The values of band gap, work function and surface energy shown here for 6 films with (10-10) faces that contain oxygen come from PBEsol calculations carried out in GPAW.

```json
[
  {"crystal": "Ti2O(10-10)", "crystal structure": "CdI2 type", "film": "7.7 Å", "band gap (eV)": 0.00, "work function (eV)": 3.618, "surface energy (J/m²)": 3.02},
  {"crystal": "Ti2CO(10-10)", "crystal structure": "R-3m", "film": "3.5 Å", "band gap (eV)": 0.00, "work function (eV)": 3.125, "surface energy (J/m²)": 2.63},
  {"crystal": "InCuO2(10-10)", "crystal structure": "R-3m", "film": "5.7 Å", "band gap (eV)": 0.00, "work function (eV)": 5.591, "surface energy (J/m²)": 1.35},
  {"crystal": "CuRhO2(10-10)", "crystal structure": "R-3m", "film": "4.4 Å", "band gap (eV)": 0.00, "work function (eV)": 5.617, "surface energy (J/m²)": 1.07},
  {"crystal": "CuO(10-10)", "crystal structure": "wurtzite", "film": "5.3 Å", "band gap (eV)": 0.00, "work function (eV)": 5.669, "surface energy (J/m²)": 0.51},
  {"crystal": "CoNi2O3(10-10)", "crystal structure": "P-3m1", "film": "5.0 Å", "band gap (eV)": 0.00, "work function (eV)": 5.745, "surface energy (J/m²)": 0.03}
]
```

The surface energy ranges from 0.03 J/m² for CoNi2O3(10-10) up to 3.02 J/m² for Ti2O(10-10). On the whole, crystals with a higher surface energy have a smaller work function, though the trend is not strict. This does not hold for Ti2O(10-10) and Ti2CO(10-10). The surface energy of Ti2O(10-10) is higher (3.02 J/m² against 2.63 J/m²), but its work function of 3.618 eV is larger than the 3.125 eV of Ti2CO(10-10).